Crystals that contain lead: calculated densities of states near the Fermi level

This table holds calculated values, not measured ones: the densities of states near the Fermi level of 12 crystals that contain lead, obtained with LDA in GPAW. Before these calculations, I relaxed the crystal structures with r2SCAN. The column for mean atomic mass needs no calculation. It follows from the formula of each crystal.

<table>
<tr><th>crystal</th><th>mean atomic mass (u)</th><th>DOS within 0.2 eV of the Fermi level (states/eV per atom)</th></tr>
<tr><td>Lu2Pd2Pb (P4/mbm)</td><td>154.00</td><td>0.54</td></tr>
<tr><td>Rh3Pb2Se2 (R-3m)</td><td>125.87</td><td>0.47</td></tr>
<tr><td>GeSnPb2 (P3m1)</td><td>151.44</td><td>0.38</td></tr>
<tr><td>SiPb7 (P3m1)</td><td>184.81</td><td>0.37</td></tr>
<tr><td>BeAg2PbS4 (I-42m)</td><td>70.02</td><td>0.33</td></tr>
<tr><td>Li4PbP2 (R-3m)</td><td>42.42</td><td>0.33</td></tr>
<tr><td>GePb7 (P-43m)</td><td>190.38</td><td>0.28</td></tr>
<tr><td>Si3Ge2PbC2 (Cmm2)</td><td>57.59</td><td>0.28</td></tr>
<tr><td>SiPb3 (R3m)</td><td>162.42</td><td>0.26</td></tr>
<tr><td>NaPbSb (P4/nmm)</td><td>117.32</td><td>0.20</td></tr>
<tr><td>HfGe5Pb4 (I-4)</td><td>137.04</td><td>0.17</td></tr>
<tr><td>Ge5SnPb4 (I-4)</td><td>131.07</td><td>0.15</td></tr>
</table>

Of all the crystals here, Lu2Pd2Pb has the highest density of states near the Fermi level (0.54 states/eV per atom), while Ge5SnPb4 has the lowest (0.15 states/eV per atom). As far as this table goes, the mean atomic mass does not follow the density of states near the Fermi level in any recognisable way.